## Crystals of space group Fm-3m that contain fluorine, computed band gap, mean nearest-neighbour distance and density of states near the Fermi level

Listed here are 14 crystals of space group Fm-3m that contain fluorine together with their band gap, mean nearest-neighbour distance and density of states near the Fermi level, each calculated with r2SCAN in VASP.

| crystal | band gap (eV) | mean nearest-neighbour distance (Å) | DOS within 0.2 eV of the Fermi level (states/eV per atom) |
|---|---|---|---|
| Na2PbClF6 | 0.000 | 2.39 | 0.841 |
| Cs2PbClF6 | 0.000 | 2.42 | 0.947 |
| K2TeBrF6 | 0.000 | 2.39 | 0.382 |
| ZrTaF6 | 0.000 | 2.06 | 0.861 |
| K2PbClF6 | 0.000 | 2.39 | 0.863 |
| ZrCoF6 | 0.000 | 2.01 | 0.962 |
| Cs2RbAgF6 | 0.000 | 2.39 | 1.001 |
| Cs2SBrF6 | 0.000 | 2.22 | 0.414 |
| Rb2PbClF6 | 0.000 | 2.40 | 0.888 |
| ZrNbF6 | 0.000 | 2.07 | 1.095 |
| Cs2SeBrF6 | 0.000 | 2.31 | 0.393 |
| Cs2TeBrF6 | 0.000 | 2.41 | 0.406 |
| Rb2TeBrF6 | 0.000 | 2.40 | 0.388 |
| K2PbBrF6 | 0.000 | 2.42 | 0.879 |

Comparing the mean nearest-neighbour distance with the density of states near the Fermi level across the table reveals no clear pattern. Although the mean nearest-neighbour distance is almost identical for Cs2RbAgF6 and Rb2TeBrF6, at 2.39 Å and 2.40 Å, their density of states near the Fermi level differs markedly: 1.001 states/eV per atom against 0.388 states/eV per atom. For Cs2SBrF6 2.22 Å, Cs2SeBrF6 2.31 Å, Cs2TeBrF6 2.41 Å, which differ only by one element taken down its group, the mean nearest-neighbour distance rises from each member to the next.